This covers 11 point defects in crystals that contain silicon. The distance to the site's neighbours and density of states near the Fermi level in the table were all obtained from PBEsol calculations in Quantum ESPRESSO.

| crystal | crystal structure | defect | mean distance to neighbours (Å) | DOS within 0.4 eV of the Fermi level (states/eV per atom) |
|---|---|---|---|---|
| CaSi2 | R-3m | 25% Sc | 2.805 | 0.275 |
| Si3Pb | R3m | 16.7% As | 2.646 | 0.387 |
| NbSi2 | P6_222 | 11.1% V | 2.639 | 0.342 |
| Co2Ni2WSi7 | R3m | 14.3% Ga | 2.607 | 0.279 |
| WSi2 | I4/mmm | 25% Ni, −3.6% biaxial strain in the (001) plane | 2.600 | 0.783 |
| Ni6SiGe | P4/mmm | 4.17% Al | 2.482 | 0.504 |
| TaSiC2 | P6_3mc | P-doped, cell of 32 atoms | 2.258 | 0.338 |
| WSiC2 | P3m1 | 25% P | 2.235 | 0.429 |
| NbSiC2 | P3m1 | 6.25% N | 1.996 | 0.352 |
| Si5GeC4 | Cm | 25% N | 1.914 | 0.186 |
| Si5C | P-6m2 | 3.33% B | 1.671 | 0.141 |

The largest distance to the site's neighbours here belongs to CaSi2 with 25% Sc, at 2.805 Å. The smallest distance to the site's neighbours belongs to Si5C with 3.33% B, at 1.671 Å. There's no clear trend linking the distance to the site's neighbours to the density of states near the Fermi level among these crystals.